### Crystals of four elements: formation energies

This table gives the formation energies of 10 crystals of four elements. The values come from PBEsol calculations run in Quantum ESPRESSO. No calculation was needed for the mean atomic mass. The formula determines it.

```
crystal,structure,formation energy (eV/atom),mean atomic mass (u)
Na2PdGeO4,P-3m1,-0.8583,36.13
ZrHfTi2O8,P2,-3.3374,41.12
ZrTi2CoSi4,Pmm2,-0.5284,44.78
BaNa4S2Br2,P4/mmm,-1.4228,50.36
La2TiInO6,P4/mmm,-2.7727,53.65
AlSb2AsP2,P3m1,0.0636,67.90
ZrCo6Si2Sn4,P-6m2,-0.2462,75.06
CdCoPb2O4,P4/mmm,-0.8160,81.22
TaV2Mn3Sn2,Amm2,0.0310,85.63
Ti2TaVMo2,Pmma,0.0923,86.59
```

Crystals with a higher mean atomic mass mostly have a higher formation energy as well. This is a tendency, and exceptions occur. La2TiInO6 and Na2PdGeO4 form an exception. The mean atomic mass of La2TiInO6 is 53.65 u, against 36.13 u for Na2PdGeO4. The formation energy of La2TiInO6 is -2.7727 eV/atom, which is lower than the -0.8583 eV/atom of Na2PdGeO4.

Another exception is the pair of CdCoPb2O4 and AlSb2AsP2. CdCoPb2O4 has the higher mean atomic mass, with 81.22 u against 67.90 u. Yet the formation energy of CdCoPb2O4 is lower, with -0.8160 eV/atom against 0.0636 eV/atom. The formation energy ranges from -3.3374 eV/atom for ZrHfTi2O8 to 0.0923 eV/atom for Ti2TaVMo2. For the 4 crystals that contain oxygen, the formation energy averages -1.9461 eV/atom. For all others it averages -0.3351 eV/atom.